# Summary of computed band gaps for crystals of space group R-3m that contain chlorine

We calculated the band gaps of 7 crystals of space group R-3m that contain chlorine with r2SCAN+rVV10 as implemented in VASP, and the values are collected in the table. These calculations were performed on structures previously relaxed with rev-vdW-DF2. The mean atomic mass was not calculated but followed directly from the formula of each crystal.

\begin{tabular}{lrr}
\hline
crystal & mean atomic mass (u) & band gap (eV) \\
\hline
MgCl2 & 31.7 & 6.28 \\
ZnCl2 & 45.4 & 4.82 \\
CdCl2 & 61.1 & 3.99 \\
MnCl2 & 41.9 & 3.02 \\
HgCl2 & 90.5 & 2.33 \\
NiCl2 & 43.2 & 2.28 \\
FeCl2 & 42.2 & 0.00 \\
\hline
\end{tabular}

In this set of crystals, the band gap varied without any apparent dependence on the mean atomic mass. With 41.9 u and 42.2 u, MnCl2 and FeCl2 hardly differed in mean atomic mass. Their band gap, however, was 3.02 eV and 0.00 eV. The largest band gap in the set belonged to MgCl2, at 6.28 eV, while FeCl2 had the smallest band gap, at 0.00 eV. Moving down the group gave a continuous decrease in the band gap (ZnCl2 4.82 eV, CdCl2 3.99 eV, HgCl2 2.33 eV).